## Crystals that contain germanium and their densities of states near the Fermi level

This page gathers densities of states near the Fermi level for 13 crystals that contain germanium. None of these numbers are measured. They come from PBE calculations run in FLEUR. The crystal structures had been relaxed with PBEsol before these calculations. Unlike the other columns, the mean atomic mass is taken from the formula and not from the calculations.

| crystal | mean atomic mass (u) | DOS within 0.2 eV of the Fermi level (states/eV per atom) |
|---|---|---|
| Ge3SnPb2 (I-4m2) | 125.2 | 0.129 |
| IrMoGe (P4/nmm) | 120.3 | 0.844 |
| Hf3TiGe4 (Cmmm) | 109.2 | 0.273 |
| V2GePb (Pmmm) | 95.4 | 0.902 |
| TiTaGe2 (Pmm2) | 93.5 | 0.445 |
| Pd3Ge2 (P-6m2) | 92.9 | 0.498 |
| BaPd2GeP (P4mm) | 90.8 | 0.417 |
| Pd6Si2Ge (P-62m) | 85.3 | 0.197 |
| Ni3PtGe4 (P4/mmm) | 82.7 | 0.531 |
| LaNi2Ge2 (I4/mmm) | 80.3 | 0.786 |
| MnFeGe4 (I422) | 66.9 | 0.532 |
| V3Ge (Pm-3n) | 56.4 | 1.456 |
| TiSiGeC (P3m1) | 40.1 | 0.133 |

The density of states near the Fermi level ranges from 0.129 states/eV per atom for Ge3SnPb2 up to 1.456 states/eV per atom for V3Ge. Sorting by density of states near the Fermi level does not bring any clear order into mean atomic mass for this set. The 3 crystals that contain titanium have a mean density of states near the Fermi level of 0.284 states/eV per atom. For the others the mean is 0.629 states/eV per atom.